**Volume per atom, effective electron mass and effective hole mass across crystals of four elements**

Here we collect 14 crystals of four elements. For each, the volume per atom, effective electron mass and effective hole mass were calculated with PBE, using VASP.

| crystal | volume per atom (Å³) | electron mass (mₑ) | hole mass (mₑ) |
|---|---|---|---|
| CaLi2Si2O6 (R-3) | 13.386 | 0.5 | 3.663 |
| Cs5AgSe2S (Cm) | 46.060 | 0.3 | 2.297 |
| MgTaNbO6 (P4_2nm) | 11.687 | 1.4 | 2.045 |
| ZrHf2TiO8 (I-42m) | 11.149 | 2.7 | 1.661 |
| KLuSn2O6 (Amm2) | 13.770 | 0.2 | 1.642 |
| KScSn2O6 (Amm2) | 13.812 | 0.2 | 1.629 |
| ZrSiN2O (Cm) | 14.572 | 1.3 | 1.399 |
| TiZnSeC (R3m) | 18.107 | 0.9 | 0.893 |
| NaLaTeSe (R3m) | 31.925 | 0.6 | 0.645 |
| CsGeI2Cl (Pmmm) | 39.189 | 0.8 | 0.407 |
| In4TeSe2S (Cm) | 29.920 | 1.0 | 0.348 |
| BaCd2AsP (P4mm) | 30.687 | 0.2 | 0.335 |
| Sc2Al3GaN6 (P4mm) | 9.852 | 0.2 | 0.306 |
| Sc2GeTe2Se2 (I-4m2) | 26.878 | 0.5 | 0.266 |

Knowing the effective hole mass of a crystal here tells us little about its volume per atom.